Results for sheets that contain antimony: ionisation energy, band gap and mean nearest-neighbour distance

Listed below are 12 sheets that contain antimony with their ionisation energy, band gap and mean nearest-neighbour distance. All values were computed with PBE+D3(BJ) using VASP 6.6.1.

| crystal | form | ionisation energy (eV) | band gap (eV) | mean nearest-neighbour distance (Å) |
|---|---|---|---|---|
| BiSb3Te6 | 3 layers | 4.638 | 0.30 | 3.029 |
| SbBr3 | 4 layers | 6.538 | 2.33 | 2.759 |
| Bi2Sb4Te7Se2 | 2 layers | 4.818 | 0.38 | 3.004 |
| Sb4Te5Se | 3 layers | 4.636 | 0.24 | 2.998 |
| BiSb3Te2Se4 | single layer | 5.526 | 0.89 | 2.848 |
| NaSbTeSe | 2 layers | 4.667 | 0.19 | 2.770 |
| BiSbBr6 | single layer | 6.763 | 2.57 | 2.838 |
| Bi2SbAsTe5Se | single layer | 5.005 | 0.55 | 2.944 |
| InSb2Se4Br | 2 layers | 5.525 | 1.15 | 2.691 |
| Sb2Se3 | parallel, Se over a deeper Se | 5.168 | 0.27 | 2.833 |
| Sb2S2IBr | 2 layers | 5.631 | 1.66 | 2.671 |
| SbAsTe2Se | single layer | 4.832 | 0.73 | 2.880 |

Of all entries, BiSbBr6 has the largest band gap, at 2.57 eV. NaSbTeSe has the smallest, at 0.19 eV. The band gap and the ionisation energy broadly increase together across the table. An exception is Bi2Sb4Te7Se2. With a larger band gap than Sb2Se3 (0.38 eV and 0.27 eV), it has the lower ionisation energy (4.818 eV and 5.168 eV). For the 4 entries that contain bromine, the mean band gap comes to 1.93 eV. For the rest it is 0.44 eV.